This table holds mean nearest-neighbour distance and surface energy for 13 films with (10-10) faces. The values come from EAM calculations run in LAMMPS.

| crystal | crystal structure | film | mean nearest-neighbour distance (Å) | surface energy (J/m²) |
|---|---|---|---|---|
| Fe3Co3NiPd2(10-10) | P31m | 3.8 Å | 2.47 | 1.95 |
| NiPd(10-10) | R-3m | 4.7 Å | 2.49 | 1.70 |
| Cu(10-10) | hcp | 6.6 Å | 2.52 | 1.25 |
| CoAg(10-10) | R-3m | 4.7 Å | 2.52 | 1.30 |
| NiCu2Ag(10-10) | P-3m1 | 9.2 Å | 2.54 | 1.17 |
| Pd(10-10) | P6_3/mmc | 4.7 Å | 2.62 | 1.24 |
| W2Mo(10-10) | P-3m1 | 3.8 Å | 2.62 | 3.02 |
| Ru(10-10) | hcp | 7.1 Å | 2.65 | 2.93 |
| WMo2(10-10) | CdI2 type | 15.4 Å | 2.70 | 2.56 |
| TaW2(10-10) | P-3m1 | 11.8 Å | 2.72 | 2.83 |
| TiAl(10-10) | P-3m1 | 10.2 Å | 2.79 | 1.09 |
| Ti(10-10) | hcp | 5.1 Å | 2.87 | 1.36 |
| ZrTi(10-10) | P-3m1 | 10.5 Å | 2.95 | 1.31 |

The mean nearest-neighbour distances do not follow the surface energies in any recognisable pattern. For the surface energy, the two ends of the table are TiAl(10-10) at 1.09 J/m² and W2Mo(10-10) at 3.02 J/m². Of the crystals in the table, 3 contain tungsten. Their mean surface energy is 2.80 J/m², and that of the others is 1.53 J/m².